The table below lists the lattice parameter b, lattice parameter c and Fermi velocity of 6 crystals of space group P2/m, as calculated with LDA in GPAW 26.7.0.

```
crystal  b (Å)  c (Å)  mean Fermi velocity (×10⁵ m/s)
NbVMo2   4.326  5.132                            5.51
TiNbMo2  4.338  5.206                            3.98
TiW3     4.396  5.153                            4.40
TaNbMo2  4.424  5.264                            6.45
NbWMo2   4.426  5.221                            7.38
Nb2WMo   4.480  5.266                            6.83
```

A larger lattice parameter b is usually accompanied by a higher Fermi velocity in this table. An exception is TiNbMo2 compared with NbVMo2. Its lattice parameter b is larger: 4.338 Å versus 4.326 Å. Its Fermi velocity is lower: 3.98 ×10⁵ m/s versus 5.51 ×10⁵ m/s. Among the crystals in the table, NbWMo2 has the highest Fermi velocity, at 7.38 ×10⁵ m/s, while TiNbMo2 has the lowest, at 3.98 ×10⁵ m/s.